**The refractive index and effective electron mass of crystals of three elements**

The following table summarises the refractive index and effective electron mass obtained so far for 10 crystals of three elements. Every value comes from a calculation with PBEsol, run in VASP.

```
crystal,long-wavelength refractive index,electron mass (mₑ)
Si2SnO6 (C222),1.6,0.62
CsRbO2 (Imm2),1.7,0.59
KAuO2 (Cmcm),1.9,1.20
Zn2As2O7 (C2/m),2.0,0.28
MgGa2Te4 (I-4),3.1,0.34
AlCuO2 (P6_3/mmc),2.4,0.69
VInO4 (I4_1/a),2.4,1.11
Si4PbC5 (I-4),2.9,0.34
K2SiO3 (Cmc2_1),1.6,0.47
Li5SbO5 (C2/m),1.8,0.54
```

Of all the entries, KAuO2 shows the largest effective electron mass, namely 1.20 mₑ, and Zn2As2O7 the smallest, namely 0.28 mₑ. We see no clear relation between the refractive index and the effective electron mass in this table.